The following table summarises the distance to the site's neighbours and change in volume per atom obtained so far for 12 point defects in crystals that contain antimony. Every value comes from a calculation with PBEsol, run in GPAW 26.7.0.

```
crystal     crystal structure                                                                defect  mean distance to neighbours (Å)  change in volume (%)
ZnSnSb2                 I-42d                                                                25% Al                             2.67                 -2.82
GaIn2Sb2As               Imm2                                                                25% Cd                             2.73                 -1.43
Li2RuSb2                 Cmcm                                                              12.5% Sn                             2.99                 -0.53
GaSb                   Cmc2_1                       25% Sn, −1% biaxial strain in the (10-10) plane                             2.63                 -0.33
In3SbP2                  P3m1    Te-doped, +2% biaxial strain in the (0001) plane, cell of 24 atoms                             2.88                  0.39
Al4SbAs2P                Pmm2                                            Se-doped, cell of 32 atoms                             2.56                  0.54
GaInSb2                 P-4m2                                            Cd-doped, cell of 32 atoms                             2.76                  0.67
AlInSbAs                  R3m                                            Pb-doped, cell of 32 atoms                             2.83                  1.20
RhSbS                   P2_13                                                              12.5% Cl                             2.55                  1.23
InAlSb2                   R3m                        25% Cd, −1% biaxial strain in the (0001) plane                             2.74                  1.25
NaBeSb               P6_3/mmc  Al-doped, −1.6% biaxial strain in the (0001) plane, cell of 24 atoms                             2.50                  1.55
LiZnSb                 P6_3mc                                            In-doped, cell of 24 atoms                             2.94                  3.29
```

No consistent trend links the distance to the site's neighbours to the change in volume per atom across these crystals.